We ran PET-OMat-S calculations in UPET 0.3.1 for 15 point defects in crystals that contain rhenium and report their maximum shift of a host atom and outward shift of the neighbours in the following table.

```json
[
  {"crystal": "ReO3", "crystal structure": "ReO3 type", "defect": "Re vacancy, cell of 31 atoms", "max. shift of a host atom (Å)": 0.11, "mean outward shift of neighbours (Å)": 0.1},
  {"crystal": "Re3SnTe4S4", "crystal structure": "R3m", "defect": "S vacancy (next to 2 Re), cell of 23 atoms", "max. shift of a host atom (Å)": 1.10, "mean outward shift of neighbours (Å)": 0.1},
  {"crystal": "TiReSi", "crystal structure": "P-62m", "defect": "Re-on-Si antisite (6-fold site), cell of 27 atoms", "max. shift of a host atom (Å)": 0.09, "mean outward shift of neighbours (Å)": 0.1},
  {"crystal": "HfRe2", "crystal structure": "P6_3/mmc", "defect": "Hf-on-Re antisite (site 2 of 2), cell of 36 atoms", "max. shift of a host atom (Å)": 0.07, "mean outward shift of neighbours (Å)": 0.0},
  {"crystal": "TaVRe2O8", "crystal structure": "Cmmm", "defect": "V-on-Re antisite, cell of 24 atoms", "max. shift of a host atom (Å)": 0.12, "mean outward shift of neighbours (Å)": 0.0},
  {"crystal": "ReMoS4", "crystal structure": "–", "defect": "Re vacancy, sheet, cell of 35 atoms", "max. shift of a host atom (Å)": 0.10, "mean outward shift of neighbours (Å)": 0.0},
  {"crystal": "TiTaRe2", "crystal structure": "Heusler", "defect": "Ti-on-Ta antisite, cell of 32 atoms", "max. shift of a host atom (Å)": 0.01, "mean outward shift of neighbours (Å)": 0.0},
  {"crystal": "RuReB4", "crystal structure": "P-6m2", "defect": "Re vacancy, cell of 23 atoms", "max. shift of a host atom (Å)": 0.03, "mean outward shift of neighbours (Å)": 0.0},
  {"crystal": "ReTeS", "crystal structure": "F-43m", "defect": "S vacancy, cell of 23 atoms", "max. shift of a host atom (Å)": 0.04, "mean outward shift of neighbours (Å)": 0.0},
  {"crystal": "ReWO6", "crystal structure": "P4/mmm", "defect": "Re-on-W antisite, cell of 32 atoms", "max. shift of a host atom (Å)": 0.03, "mean outward shift of neighbours (Å)": 0.0},
  {"crystal": "Mn5Pt2Re", "crystal structure": "P4/mmm", "defect": "Pt vacancy (next to 12 Mn), cell of 31 atoms", "max. shift of a host atom (Å)": 0.05, "mean outward shift of neighbours (Å)": 0.0},
  {"crystal": "ZrRe2", "crystal structure": "P6_3/mmc", "defect": "Re vacancy (site 1 of 2), cell of 35 atoms", "max. shift of a host atom (Å)": 0.07, "mean outward shift of neighbours (Å)": -0.1},
  {"crystal": "NbRe3Te4S4", "crystal structure": "R3m", "defect": "S-on-Re antisite, cell of 24 atoms", "max. shift of a host atom (Å)": 0.22, "mean outward shift of neighbours (Å)": -0.1},
  {"crystal": "Li2ReCl6", "crystal structure": "–", "defect": "Re-on-Li antisite, sheet, cell of 36 atoms", "max. shift of a host atom (Å)": 0.20, "mean outward shift of neighbours (Å)": -0.1},
  {"crystal": "LuAlNiRe", "crystal structure": "F-43m", "defect": "Ni-on-Lu antisite, cell of 32 atoms", "max. shift of a host atom (Å)": 0.30, "mean outward shift of neighbours (Å)": -0.2}
]
```

At the top of the range in maximum shift of a host atom sits the S vacancy in Re3SnTe4S4 with 1.10 Å, and at the bottom the Ti-on-Ta antisite in TiTaRe2 with 0.01 Å. No clear tendency links the outward shift of the neighbours to the maximum shift of a host atom in this table. The 3 crystals that contain tellurium have a mean maximum shift of a host atom of 0.45 Å, the others one of 0.10 Å.